**Minimum direct gap and ionisation energy: results for films with (100) faces**

This table covers 18 films with (100) faces. Listed are minimum direct gap and ionisation energy, calculated at the TPSS level with VASP. Crystal structures were relaxed beforehand with PBE.

| crystal | crystal structure | film | minimum direct gap (eV) | ionisation energy (eV) |
|---|---|---|---|---|
| Ta2Nb3N5(100) | C2 | 5.2 Å | 0.229 | 3.236 |
| SrSnN2(100) | P4/nmm | 4.0 Å | 0.695 | 3.417 |
| SiGe(100) | Pmma | 15.8 Å, H-capped | 1.024 | 4.518 |
| SiSn(100) | Pmma | 10.5 Å, H-capped | 1.053 | 4.558 |
| SiGe2(100) | Pmn2_1 | 6.0 Å, H-capped | 1.587 | 4.757 |
| AlGaInAs3(100) | Imm2 | 8.3 Å | 1.175 | 5.017 |
| In5As2P3(100) | I-4m2 | 8.6 Å | 1.078 | 5.044 |
| ZnHg2Te3(100) | Imm2 | 9.1 Å | 0.954 | 5.092 |
| Ga4SbAsP2(100) | – | 8 Å, Sb at the surface | 1.779 | 5.169 |
| Al3Ga2As5(100) | Imm2 | 8.1 Å | 1.237 | 5.260 |
| Ga2AsP(100) | – | 8 Å, As at the surface | 1.903 | 5.367 |
| Li3PSe4(100) | I-42m | 14.9 Å | 1.562 | 5.412 |
| Cd5TeSe4(100) | I-4m2 | 6.7 Å | 1.403 | 5.430 |
| Mg5TeSe3S(100) | Imm2 | 8.6 Å | 2.249 | 5.509 |
| GaAlN2(100) | – | 10 Å, Al at the surface | 2.401 | 5.832 |
| TaSi2BiO8(100) | I-4m2 | 10.3 Å | 2.444 | 6.620 |
| Al2O3(100) | C2/m | 17.4 Å | 4.552 | 6.853 |
| TiSiO4(100) | Cmmm | 12.6 Å | 1.423 | 7.642 |

Ionisation energy generally follows minimum direct gap: crystals whose minimum direct gap is larger mostly have a higher ionisation energy. The tendency does not hold for SiGe2(100) and Al3Ga2As5(100). With minimum direct gap values of 1.587 eV and 1.237 eV, the ionisation energy of SiGe2(100) is lower: 4.757 eV against 5.260 eV. Ga4SbAsP2(100) and Cd5TeSe4(100) also break the tendency. Ga4SbAsP2(100) has the larger minimum direct gap of the two, 1.779 eV against 1.403 eV, but its ionisation energy of 5.169 eV is lower than the 5.430 eV of Cd5TeSe4(100). Minimum direct gap is largest for Al2O3(100) (4.552 eV) and smallest for Ta2Nb3N5(100) (0.229 eV). Mean minimum direct gap is 2.806 eV for the 3 crystals that contain oxygen and 1.355 eV for the rest. With almost equal minimum direct gap (1.403 eV, 1.423 eV), Cd5TeSe4(100) and TiSiO4(100) still differ in ionisation energy, at 5.430 eV and 7.642 eV.